# Calculated density of states near the Fermi level and substitution energy of point defects in crystals that contain zirconium

With PBEsol in the unnamed plane-wave code, the density of states near the Fermi level and substitution energy were calculated for 15 point defects in crystals that contain zirconium. The table collects the results.

<table>
<tr><th>crystal</th><th>crystal structure</th><th>defect</th><th>DOS within 0.4 eV of the Fermi level (states/eV per atom)</th><th>substitution energy (eV)</th></tr>
<tr><td>YZrN2</td><td>R-3m</td><td>Nb-doped, cell of 28 atoms</td><td>0.24</td><td>1.54</td></tr>
<tr><td>Zr2CN</td><td>R-3m</td><td>Cl-doped, cell of 32 atoms</td><td>0.28</td><td>0.79</td></tr>
<tr><td>ZrTa5C6</td><td>P-3m1</td><td>N-doped, cell of 48 atoms</td><td>0.30</td><td>−0.95</td></tr>
<tr><td>ZrHf2Ta3N6</td><td>P3m1</td><td>O-doped, cell of 48 atoms</td><td>0.30</td><td>−0.67</td></tr>
<tr><td>Zr3HfN4</td><td>C2/m</td><td>C-doped, cell of 32 atoms</td><td>0.31</td><td>1.70</td></tr>
<tr><td>ZrHfTi2Si8</td><td>Cm</td><td>Ta-doped, cell of 24 atoms</td><td>0.33</td><td>0.85</td></tr>
<tr><td>ZrAs</td><td>P6_3/mmc</td><td>Si-doped, cell of 32 atoms</td><td>0.33</td><td>0.76</td></tr>
<tr><td>ZrPtSi2</td><td>Pmn2_1</td><td>Cu-doped, cell of 32 atoms</td><td>0.34</td><td>1.49</td></tr>
<tr><td>Zr3NbN4</td><td>Cmmm</td><td>F-doped, cell of 32 atoms</td><td>0.37</td><td>0.44</td></tr>
<tr><td>ZrTiPd2Si4</td><td>Pm</td><td>As-doped, cell of 32 atoms</td><td>0.37</td><td>−0.03</td></tr>
<tr><td>Zr2W2C3</td><td>R3m</td><td>Fe-doped, cell of 28 atoms</td><td>0.40</td><td>1.09</td></tr>
<tr><td>ZrTiTe2N</td><td>–</td><td>Sb-doped, sheet, cell of 35 atoms</td><td>0.46</td><td>4.82</td></tr>
<tr><td>ZrNi2Si2</td><td>I4/mmm</td><td>Co-doped, cell of 25 atoms</td><td>0.63</td><td>0.17</td></tr>
<tr><td>ZrMo2</td><td>I4_1/amd</td><td>Nb-doped, −0.8% biaxial strain in the (001) plane, cell of 24 atoms</td><td>0.63</td><td>0.62</td></tr>
<tr><td>ZrHfWMo3</td><td>R3m</td><td>Fe-doped, cell of 24 atoms</td><td>0.64</td><td>0.18</td></tr>
</table>

At the top end of the substitution energy range stands Sb-doped ZrTiTe2N with 4.82 eV. The bottom end is N-doped ZrTa5C6 with −0.95 eV. Between substitution energy and density of states near the Fermi level there is no evident trend across the listed crystals. For the crystals that contain titanium, 3 in number, the mean substitution energy is 1.88 eV. The rest come to 0.60 eV.